Entries: 7 crystals of space group I-4. Columns: isotopically pure lattice thermal conductivity at 300 K, lattice parameter c and effective electron mass, as calculated with PBEsol in Quantum ESPRESSO.

| crystal | lattice thermal conductivity at 300 K, single isotopes (W/(m K)) | c (Å) | electron mass (mₑ) |
|---|---|---|---|
| GaInB2N4 | 37 | 7.681 | 0.40 |
| BPO4 | 48 | 6.674 | 0.58 |
| LiGeBO4 | 20 | 6.904 | 0.59 |
| BeSO4 | 15 | 6.917 | 0.61 |
| LiGeBSe4 | 5 | 9.157 | 0.65 |
| BPSe4 | 6 | 8.475 | 0.84 |
| BPS4 | 17 | 7.953 | 2.05 |

The isotopically pure lattice thermal conductivity at 300 K is highest for BPO4 and lowest for LiGeBSe4, at 48 W/(m K) and 5 W/(m K). Crystals with a larger lattice parameter c mostly have a lower isotopically pure lattice thermal conductivity at 300 K. GaInB2N4 and LiGeBO4 run against this: GaInB2N4 has the larger lattice parameter c (7.681 Å against 6.904 Å), yet its isotopically pure lattice thermal conductivity at 300 K is higher, 37 W/(m K) against 20 W/(m K). The isotopically pure lattice thermal conductivity at 300 K drops steadily down the group: BPO4 48 W/(m K), BPS4 17 W/(m K), BPSe4 6 W/(m K).